A table of change in volume per atom, distance to the site's neighbours and density of states near the Fermi level for point defects in crystals that contain niobium

All of the numbers in the following table come from calculations with PBEsol, run in VASP 6.6.1. They give the change in volume per atom, distance to the site's neighbours and density of states near the Fermi level of 10 point defects in crystals that contain niobium.

```
crystal   crystal structure                                             defect  change in volume (%)  mean distance to neighbours (Å)  DOS within 0.4 eV of the Fermi level (states/eV per atom)
Nb                      bcc                          V-doped, cell of 32 atoms                −0.743                            2.788                                                       1.40
NbRu3                P4/mmm  16.7% Cu, −1.6% biaxial strain in the (001) plane                −1.596                            2.695                                                       0.95
ScNbSi4              I4/mmm                          W-doped, cell of 24 atoms                −0.903                            2.628                                                       0.55
TiNbGe2                Cmmm                                             25% Ta                 0.721                            2.618                                                       0.53
TaNbAsP                Imm2                                             20% Si                 0.635                            2.575                                                       0.30
NbC               rock salt                          O-doped, cell of 32 atoms                 0.295                            2.361                                                       0.34
Ti2NbCN2               Imm2                                              10% P                 3.824                            2.337                                                       0.40
TiNb2CN2               Imm2                                             10% Hf                 0.657                            2.200                                                       0.36
NbO                   Pm-3m                         Ta-doped, cell of 24 atoms                 0.035                            2.085                                                       0.39
NbCrO4                I-4m2                                               5% N                −0.259                            1.923                                                       0.29
```

If we sort the table by density of states near the Fermi level, V-doped Nb comes out on top with 1.40 states/eV per atom, and NbCrO4 with 5% N sits at the bottom with 0.29 states/eV per atom. As a rule of thumb for this table, a higher density of states near the Fermi level mostly comes with a larger distance to the site's neighbours, even if not every pair of crystals follows it. We should not expect the rule to hold for every pair. For Ta-doped NbO and TaNbAsP with 20% Si, the density of states near the Fermi level values are 0.39 states/eV per atom and 0.30 states/eV per atom, so Ta-doped NbO has the higher one, but the distance to the site's neighbours values are 2.085 Å and 2.575 Å, and the distance to the site's neighbours of Ta-doped NbO is smaller.